The following table gives calculated values of lattice parameter b, mean nearest-neighbour distance and Debye temperature for 9 crystals of space group P2_1/c. The calculations were carried out in UPET at the PET-OMAD-S level.

```
crystal    b (Å)  mean nearest-neighbour distance (Å)  elastic Debye temperature (K)
Pt5Te4      4.98                                 2.58                         199.67
MgBeS4      5.77                                 2.20                         551.21
HfO2        5.16                                 2.06                         457.32
Pt5S4       4.46                                 2.34                         287.02
CdP4        5.10                                 2.28                         296.42
MgBeTe4     6.73                                 2.68                         255.01
ZrS2        6.36                                 2.53                         351.04
ZrO2        5.21                                 2.08                         550.75
Ca2ZrSnS6   7.00                                 2.58                         341.39
```

Of all the crystals listed, MgBeS4 shows the highest Debye temperature (551.21 K) and Pt5Te4 the lowest (199.67 K). As a rule, though not without exceptions, the crystals with a larger mean nearest-neighbour distance are those with a lower Debye temperature.

Not all crystals follow the trend, as MgBeS4 and HfO2 show. The mean nearest-neighbour distance is larger for MgBeS4 (2.20 Å versus 2.06 Å), but the Debye temperature of MgBeS4, 551.21 K, is higher than that of HfO2, 457.32 K. A second departure from this tendency appears for ZrS2 and CdP4: although ZrS2 has the larger mean nearest-neighbour distance (2.53 Å against 2.28 Å), its Debye temperature of 351.04 K is higher than the 296.42 K found for CdP4.